# Lattice parameter a and density of crystals of space group Pmm2

SIESTA 5.4.2 calculations with PBE+D3(BJ) give the lattice parameter a and density of the 10 crystals of space group Pmm2 listed here.

| crystal | a (Å) | density (g/cm³) |
|---|---|---|
| Al3GaSb2As2 | 4.2049 | 4.3 |
| CaMgAsI | 4.5100 | 3.1 |
| GaInAsP | 4.0842 | 4.9 |
| ZnSn3O4 | 3.8383 | 5.7 |
| Al2GaInSb2As2 | 4.2842 | 4.8 |
| MgHgTeSe | 4.5160 | 5.8 |
| AlGaIn2Sb2As2 | 4.3214 | 5.1 |
| GaIn3Sb2As2 | 4.4133 | 5.5 |
| Al4BiSbP2 | 4.1414 | 4.1 |
| MgCdI2Br2 | 4.2151 | 4.3 |

Among these crystals, MgHgTeSe shows the highest density and CaMgAsI the lowest, with 5.8 g/cm³ and 3.1 g/cm³. No clear trend links the density to the lattice parameter a for these crystals.

Such calculations do not show whether all of these crystals can be made, and some exist only on paper.